### Results for rubidium-doped crystals: maximum gap near the Fermi level and substitution energy

The table lists the maximum gap near the Fermi level and substitution energy of 6 rubidium-doped crystals. All values come from calculations with PBEsol in Quantum ESPRESSO.

| crystal | crystal structure | defect | max. gap near the Fermi level (eV) | substitution energy (eV) |
|---|---|---|---|---|
| KSb | P2_1/c | Rb-doped, cell of 32 atoms | 0.7 | 0.04 |
| KCl | rock salt | Rb-doped, cell of 32 atoms | 5.1 | 0.05 |
| KH | rock salt | Rb-doped, cell of 32 atoms | 3.2 | 0.10 |
| Cs2LiIrC6N6 | Fm-3m | Rb-doped, cell of 32 atoms | 5.2 | 0.32 |
| SrMgSe2 | R-3m | Rb-doped, −1.5% biaxial strain in the (0001) plane, cell of 28 atoms | 2.3 | 3.27 |
| BaSnO3 | cubic perovskite | Rb-doped, cell of 35 atoms | 0.7 | 4.58 |

In these crystals, the substitution energy does not follow the maximum gap near the Fermi level in any clear way. These energies describe neutral defects. The pure elements serve as the source and sink for exchanged atoms.